Sheets that contain aluminium: ionisation energy and minimum direct gap

This entry collects the ionisation energy and minimum direct gap of 6 sheets that contain aluminium. All values come from HSE06@PBE calculations run in GPAW. The geometries are taken from an earlier relaxation carried out with r2SCAN+D3(BJ).

\begin{tabular}{lrrr}
\hline
crystal & form & ionisation energy (eV) & minimum direct gap (eV) \\
\hline
AlHO2 & 2 layers & 7.0 & 6.025 \\
AlGaTe2 & 2 layers & 5.5 & 2.472 \\
AlSe & 3 layers & 5.3 & 2.978 \\
AlTe & 2 layers & 5.3 & 2.481 \\
AlCl3 & 2 layers & 8.8 & 6.926 \\
AlClO & 2 layers & 8.9 & 7.614 \\
\hline
\end{tabular}

On the whole, the ionisation energy follows the minimum direct gap. Where the minimum direct gap is larger, the ionisation energy is usually higher too. Among the crystals that break the pattern are AlSe and AlGaTe2, where a larger minimum direct gap for AlSe (2.978 eV against 2.472 eV) goes with a lower ionisation energy (5.3 eV against 5.5 eV).